Table of degree of spin polarisation near the Fermi level and density of states near the Fermi level for crystals of three elements

The table lists the degree of spin polarisation near the Fermi level and density of states near the Fermi level of 11 crystals of three elements, calculated with LAK in VASP. Before these calculations, the structures were relaxed with PBEsol. The mean atomic mass is fixed by the formula of each crystal.

```
crystal                    degree of spin polarisation (%)  mean atomic mass (u)  DOS within 0.2 eV of the Fermi level (states/eV per atom)
Co4GeSn (P-6m2)                                      76.80                    71                                                       1.03
Co4NiPd3 (Amm2)                                      68.26                    77                                                       0.74
Fe2Co3Ni3 (P4mm)                                     56.10                    58                                                       0.53
MnRu2Si (Heusler)                                    89.32                    71                                                       0.52
MnPtSn (half-Heusler)                                14.30                   123                                                       0.47
FeBiI (Pmn2_1)                                       21.01                   131                                                       0.43
K4CuAs2 (R-3m)                                       96.24                    53                                                       0.38
ZnCuO2 (P-4m2)                                       98.11                    40                                                       0.36
NaTiSe2 (R-3m)                                       89.43                    57                                                       0.33
BaVO3 (cubic perovskite)                             99.87                    47                                                       0.30
LaMnO3 (cubic perovskite)                            99.88                    48                                                       0.10
```

The values of degree of spin polarisation near the Fermi level span from 99.88 % for LaMnO3 down to 14.30 % for MnPtSn. A higher degree of spin polarisation near the Fermi level mostly goes with a lower mean atomic mass in this table.

The tendency does not hold for LaMnO3 and ZnCuO2. Although LaMnO3 has a higher degree of spin polarisation near the Fermi level, 99.88 % against 98.11 %, its mean atomic mass of 48 u is higher than the 40 u of ZnCuO2. The mean degree of spin polarisation near the Fermi level is 99.29 % for the 3 crystals that contain oxygen and 63.93 % for the others.